Listed below are the densities of states near the Fermi level of 12 crystals with the rutile structure, as calculated with LDA in VASP 6.6.1. For the crystal structures, a prior relaxation with PBEsol was used. The mean atomic mass is not a result of the calculations. It follows directly from the chemical formula.

| crystal | mean atomic mass (u) | DOS within 0.2 eV of the Fermi level (states/eV per atom) |
|---|---|---|
| VS2 | 38.4 | 0.79 |
| RuO2 | 44.4 | 0.58 |
| NbS2 | 52.3 | 0.51 |
| Ti2N | 36.6 | 0.49 |
| Zr2N | 65.5 | 0.53 |
| RhO2 | 45.0 | 0.61 |
| IrO2 | 74.7 | 0.47 |
| MnO2 | 29.0 | 0.38 |
| VO2 | 27.6 | 0.67 |
| NbO2 | 41.6 | 0.50 |
| PdF2 | 48.1 | 0.77 |
| TaO2 | 71.0 | 0.39 |

In this table, mean atomic mass and density of states near the Fermi level show no clear relation. The highest density of states near the Fermi level in the table belongs to VS2, at 0.79 states/eV per atom, and the lowest to MnO2, at 0.38 states/eV per atom. Along VO2 0.67 states/eV per atom, NbO2 0.50 states/eV per atom, TaO2 0.39 states/eV per atom, where one element moves down its group of the periodic table, the density of states near the Fermi level goes down at every step.